## Crystals of space group P4/mbm that contain germanium: lattice parameter a and formation energy

I calculated the lattice parameter a and formation energy for 12 crystals of space group P4/mbm that contain germanium with PBE, using GPAW, and put the results in the table below.

| crystal | a (Å) | formation energy (eV/atom) |
|---|---|---|
| Zn3Ge2 | 6.776 | 0.24 |
| Lu2AgGe2 | 7.037 | -0.64 |
| CaY2Ge2 | 7.610 | -0.75 |
| Li3Ge2 | 7.288 | -0.26 |
| Y2AgGe2 | 7.152 | -0.74 |
| Y2MgGe2 | 7.280 | -0.80 |
| Al3Ge2 | 7.741 | 0.16 |
| Hf3Ge2 | 7.168 | -0.69 |
| CsGeI3 | 8.456 | -0.96 |
| Ga3Ge2 | 7.163 | 0.15 |
| Y2TiGe2 | 7.166 | -0.73 |
| Ge2Sn3 | 8.014 | 0.18 |

Comparing the formation energy with the lattice parameter a across the table, there is no clear pattern. The lattice parameter a ranges from 6.776 Å for Zn3Ge2 up to 8.456 Å for CsGeI3.